# Calculated Young's modulus and Debye temperature of crystals that contain tantalum

This section reports the Young's modulus and Debye temperature of 9 crystals that contain tantalum. The values were calculated with the unnamed plane-wave code, using r2SCAN. No calculation is involved in the mean atomic mass, which is determined by the formula.

| crystal | structure | mean atomic mass (u) | Young's modulus (GPa) | elastic Debye temperature (K) |
|---|---|---|---|---|
| TaRhRu2 | P4/mmm | 121.5 | 377.28 | 441.78 |
| Ta2NbP3 | P-3m1 | 91.3 | 237.41 | 411.95 |
| Ta5Nb3N8 | Amm2 | 81.0 | 559.60 | 635.40 |
| TaWSi4 | C2/m | 79.5 | 420.10 | 592.96 |
| TaCo5 | C2/m | 79.3 | 225.06 | 404.75 |
| Ta3Mo3C5N | P2 | 75.4 | 513.27 | 629.91 |
| Ta5V3N8 | Amm2 | 73.1 | 558.10 | 659.89 |
| TiTaSi2 | R-3m | 71.2 | 142.07 | 358.36 |
| TaVC2 | P-6m2 | 64.0 | 307.94 | 515.48 |

The lowest Debye temperature was calculated for TiTaSi2, 358.36 K, whereas Ta5V3N8 reaches the highest Debye temperature in the set, 659.89 K. The Young's moduli roughly follow the Debye temperatures, with the higher Young's moduli found mostly among the crystals of higher Debye temperature. Compare Ta5V3N8 and Ta5Nb3N8: the Debye temperature is higher for Ta5V3N8 (659.89 K against 635.40 K), whereas the Young's modulus of Ta5V3N8 is lower (558.10 GPa against 559.60 GPa). This does not follow the tendency.